**Table of maximum zone-centre phonon frequency without LO shift and elastic constant C33 for crystals of space group R3m**

The table below lists the maximum zone-centre phonon frequency without LO shift and elastic constant C33 of 19 crystals of space group R3m. I calculated all values with PBEsol in VASP.

| crystal | max. phonon at Γ, no LO shift (cm⁻¹) | C33 (GPa) |
|---|---|---|
| Mg2Cd2HgS5 | 367 | 93.1 |
| Al4As3P | 431 | 146.9 |
| Ga2AsP | 350 | 159.1 |
| Zn2BeS3 | 585 | 172.0 |
| Ga3In2As4P | 350 | 129.9 |
| In2PN | 485 | 171.2 |
| CdPb3Te2Se2 | 141 | 71.3 |
| Ga5Sb3P2 | 349 | 127.8 |
| Sc2AlInN4 | 673 | 438.2 |
| Zn3CdSe2S2 | 331 | 120.8 |
| MgZn2CdS4 | 378 | 118.5 |
| SiSnC2 | 806 | 401.7 |
| AlInAs2 | 347 | 120.6 |
| VAlC2 | 820 | 279.1 |
| Ga4In3P7 | 376 | 153.1 |
| ZnHgSe2 | 209 | 100.5 |
| Ga4SbAs2P | 351 | 134.7 |
| Al5SbAs4 | 379 | 132.6 |
| AlIn3Sb2P2 | 326 | 105.8 |

The maximum zone-centre phonon frequency without LO shift ranges from 141 cm⁻¹ for CdPb3Te2Se2 to 820 cm⁻¹ for VAlC2. As a tendency, the elastic constant C33 and the maximum zone-centre phonon frequency without LO shift rise together in this table. The tendency does not hold for Zn3CdSe2S2 and Mg2Cd2HgS5. The elastic constant C33 of Zn3CdSe2S2 is 120.8 GPa and that of Mg2Cd2HgS5 is 93.1 GPa, but the maximum zone-centre phonon frequency without LO shift of Zn3CdSe2S2, 331 cm⁻¹, is lower than the 367 cm⁻¹ of Mg2Cd2HgS5. The 3 crystals that contain selenium have a mean maximum zone-centre phonon frequency without LO shift of 227 cm⁻¹, the others one of 461 cm⁻¹.